# Results for crystals of three elements: volume per atom and minimum direct gap

vdW-DF-cx calculations in SIESTA give the volume per atom and minimum direct gap shown below for 14 crystals of three elements.

```
crystal            volume per atom (Å³)  minimum direct gap (eV)
Na2CO3 (C2/m)                     11.68                     4.22
ScAgO2 (P6_3/mmc)                 13.71                     2.55
ZrMo2O8 (C2/c)                    13.01                     2.82
ZrMo2O8 (P-3m1)                   15.54                     3.01
HfTi3O8 (P-4m2)                   10.08                     2.33
Zn2CdS3 (P3m1)                    21.60                     1.57
SrBi2O6 (P-31m)                   16.62                     1.03
Ca3BiN (Pm-3m)                    22.94                     0.36
W2Se3S (P3m1)                     19.76                     1.31
MgGeAs2 (Pna2_1)                  25.67                     0.61
KNO3 (R3m)                        15.11                     2.78
AgAuF4 (I4/mcm)                   14.80                     0.69
LaAlO3 (R-3c)                     10.95                     3.91
WMo3S8 (Cm)                       17.49                     1.45
```

Of all entries, MgGeAs2 has the largest volume per atom, at 25.67 Å³, and HfTi3O8 the smallest, at 10.08 Å³. Broadly, a crystal with a larger volume per atom has a smaller minimum direct gap. One case against the tendency is ZrMo2O8 (P-3m1) versus HfTi3O8: volume per atom 15.54 Å³ against 10.08 Å³, but minimum direct gap 3.01 eV against 2.33 eV, so the minimum direct gap of ZrMo2O8 (P-3m1) is larger. Crystals that contain oxygen (8 in all) average 13.34 Å³ in volume per atom, against 20.38 Å³ for the remaining ones.